Calculated values of minimum direct gap, ionisation energy and electron affinity for 18 films with (001) faces are given below. All runs used PBE in VASP.

```
crystal,crystal structure,film,minimum direct gap (eV),ionisation energy (eV),electron affinity (eV)
MgF2(001),Pa-3,10.0 Å,5.40,8.2,2.826
Si2Sn3O10(001),–,"8 Å, Si at the surface",0.51,7.7,7.309
ZnSnO3(001),C2/m,15.3 Å,1.63,7.7,6.086
SiO2(001),rutile,4.0 Å,2.18,7.0,5.084
CsAg2Cl3(001),–,"11 Å, Ag at the surface",1.40,7.0,5.622
TaAlO4(001),P2/c,4.9 Å,2.72,6.8,4.044
BaI2(001),Pnma,10.8 Å,4.15,6.6,2.518
ScGaO3(001),C2/m,11.7 Å,2.46,6.6,4.106
Al2O3(001),C2/m,16.5 Å,2.77,6.5,3.778
Si2SeO3(001),–,"7 Å, Se at the surface",2.44,6.4,4.035
Rb3B3H8F4(001),–,"10 Å, F at the surface",5.38,6.3,1.062
ZrGeSO3(001),–,"11 Å, S at the surface",1.57,6.0,4.905
SnS2(001),Fd-3m,10.6 Å,0.89,6.0,5.111
TiO2(001),P4_2/mnm,7.4 Å,1.59,5.7,4.182
MgS(001),rock salt,15.7 Å,3.03,5.5,2.727
CsGaS2(001),C2/c,13.8 Å,2.64,5.2,2.587
Si(001),Ia-3,"10.0 Å, H-capped",0.41,4.3,3.891
LiH(001),rock salt,16.1 Å,2.63,4.1,1.725
```

A larger electron affinity tended to go with a smaller minimum direct gap in this table. One case ran the other way: ZnSnO3(001), with the larger electron affinity (6.086 eV against 3.891 eV for Si(001)), had a minimum direct gap of 1.63 eV, larger than the 0.41 eV of Si(001). Another exception was found for MgF2(001) and LiH(001). MgF2(001) showed a larger electron affinity than LiH(001), 2.826 eV against 1.725 eV, while its minimum direct gap was larger, 5.40 eV against 2.63 eV. MgF2(001) came out with the largest minimum direct gap (5.40 eV), while Si(001) had the smallest minimum direct gap (0.41 eV). For the 3 crystals that contain tin, the mean minimum direct gap came to 1.01 eV. For the remaining crystals it came to 2.72 eV.